This entry gives the calculated minimum direct gaps for 14 crystals that contain oxygen, obtained with SCAN in GPAW. The geometries rest on a prior relaxation with PBE, a different method from the one used for the values. Unlike the other columns, the mean atomic mass follows directly from the formula, not from the calculations. Whether all of these crystals can be made does not follow from such calculations. Some exist only on paper.

\begin{tabular}{lrr}
\hline
crystal & minimum direct gap (eV) & mean atomic mass (u) \\
\hline
AlBiO3 (R-3c) & 2.9 & 56.8 \\
ScIn3O6 (R3) & 2.6 & 48.5 \\
BaSrTi2O6 (P4/mmm) & 2.4 & 41.7 \\
Li2TaSbO6 (R-3) & 3.9 & 41.3 \\
Li2NbBiO6 (Amm2) & 0.8 & 41.2 \\
Li2NbBiO6 (R-3) & 1.8 & 41.2 \\
Zr3GeO8 (Amm2) & 3.0 & 39.5 \\
Zr2GeO6 (C2) & 5.1 & 39.0 \\
LaYAl2O6 (I-42m) & 4.2 & 37.8 \\
HfTi3O8 (P-4m2) & 2.6 & 37.5 \\
CaTiO3 (P4mm) & 3.4 & 27.2 \\
TiSi2O6 (C222) & 4.7 & 22.2 \\
GeC2O6 (C2) & 5.2 & 21.4 \\
LiAlO2 (R-3m) & 7.1 & 16.5 \\
\hline
\end{tabular}

A larger minimum direct gap generally goes along with a lower mean atomic mass in this table, although the trend is not strict. One exception involves AlBiO3 and Li2NbBiO6 (Amm2). The minimum direct gap of AlBiO3 (2.9 eV) exceeds that of Li2NbBiO6 (Amm2) (0.8 eV), while its mean atomic mass (56.8 u) is higher than that of Li2NbBiO6 (Amm2) (41.2 u). Another exception appears with HfTi3O8 and Li2TaSbO6. Although Li2TaSbO6 has the larger minimum direct gap, 3.9 eV compared with 2.6 eV for HfTi3O8, its mean atomic mass of 41.3 u is higher than that of HfTi3O8, which is 37.5 u. LiAlO2 shows the largest minimum direct gap in the table, at 7.1 eV, while Li2NbBiO6 (Amm2) shows the smallest minimum direct gap, at 0.8 eV.